Point defects in crystals that contain sulfur and their calculated maximum atomic spin moment and gap between filled and empty levels

Collected here are the maximum atomic spin moment and gap between filled and empty levels of 9 point defects in crystals that contain sulfur. None of the values is taken from experiment, since each was obtained in a WC calculation with GPAW. Before these calculations, the crystal structures had been relaxed with r2SCAN.

| crystal | crystal structure | defect | max. spin moment of an atom (μB) | gap between filled and empty levels (eV) |
|---|---|---|---|---|
| Zn3Al2S6 | R3 | As-doped, cell of 33 atoms | 0.276 | 0.59 |
| Mg2ZnCdS2O2 | Pm | 25% N | 0.238 | 0.00 |
| SiS2 | I-42d | Bi-doped, cell of 48 atoms | 0.109 | 0.07 |
| Sn2SO3 | R-3m | Sn vacancy (6-fold site), cell of 23 atoms | 0.504 | 0.00 |
| In2SeS | – | P-doped, sheet, cell of 36 atoms | 0.190 | 0.26 |
| Al2CdS4 | I-4 | Ge-doped, cell of 35 atoms | 0.134 | 0.00 |
| TlBS3 | P2_1/c | 12.5% Si | 0.159 | 0.19 |
| Y4MgZnS8 | F-43m | 6.25% P | 0.242 | 0.00 |
| CuCSN | R3m | 25% Co | 1.563 | 0.54 |

The values of gap between filled and empty levels give no useful indication of the maximum atomic spin moment within this set of crystals.